# Computed density of states near the Fermi level and surface energy of films that contain germanium

Calculations with PBE in GPAW 26.7.0 supplied the density of states near the Fermi level and surface energy of the 15 films that contain germanium shown in the table.

```
crystal	crystal structure	film	DOS within 0.2 eV of the Fermi level (states/eV per atom)	surface energy (J/m²)
GeSn2Pb(11-20)	P3m1	9.2 Å	0.376	0.319
Ge2Sn3(100)	P4/mbm	4.0 Å	0.462	0.336
NiPdSiGe(110)	Pmm2	9.4 Å	0.286	0.636
NbMnGe4(100)	C2/m	12.6 Å	0.571	0.881
TiNiGe2(010)	Pmn2_1	11.8 Å	0.582	1.056
YAlGe(100)	Cmcm	6.1 Å	0.480	1.159
PdGe(001)	Pnma	12.7 Å	0.488	1.198
LaMn2Ge2(101)	I4/mmm	7.6 Å	0.737	1.322
LaMnFeGe2(100)	I-4m2	4.1 Å	0.899	1.359
MnFeGe4(100)	I422	11.9 Å	0.611	1.380
Pd2SiGe(010)	Pmc2_1	12.5 Å	0.430	1.431
Mn2SiGe(100)	P2_1	13.9 Å	0.639	1.490
TiMoGe2(010)	P-6m2	9.1 Å	0.874	1.627
CoNiSiGe(001)	P2_1/m	11.9 Å	0.625	1.633
TiTaSiGe(100)	Pmmn	3.6 Å	0.806	1.680
```

A higher density of states near the Fermi level tends to go with a higher surface energy, although not in every case. Take TiNiGe2(010) and Pd2SiGe(010). The density of states near the Fermi level of TiNiGe2(010) is higher, 0.582 states/eV per atom against 0.430 states/eV per atom, but its surface energy, 1.056 J/m², is lower than that of Pd2SiGe(010), 1.431 J/m².